**Crystals that contain oxygen: volume per atom and band gap**

This table covers volume per atom and band gap for 11 crystals that contain oxygen. The numbers come from calculations. They were run in GPAW with LDA.

```
crystal	volume per atom (Å³)	band gap (eV)
Sr2NbSnO6 (P4/mmm)	12.8	0.00
WSiO4 (F-43m)	21.6	0.00
NbInPb2O6 (P4/mmm)	13.3	0.75
Hf2SiGeO8 (C2/m)	10.3	1.58
BaSrZnMoO6 (F-43m)	12.3	2.08
ZrTiPb2O6 (I4mm)	12.9	2.09
In2Ge2O7 (C2/m)	12.7	2.15
ZrSnPb2O6 (Fm-3m)	13.4	2.46
YInO3 (R32)	13.1	2.76
BaZr2PbO6 (Cmmm)	13.9	3.06
SrCaTaGaO6 (I-4)	11.6	4.36
```

Sort the crystals by volume per atom. The band gap then shows no clear order. The top value of the volume per atom belongs to WSiO4: 21.6 Å³. The bottom value belongs to Hf2SiGeO8: 10.3 Å³. LDA usually gives volumes slightly smaller than measured. So its densities come out slightly too high.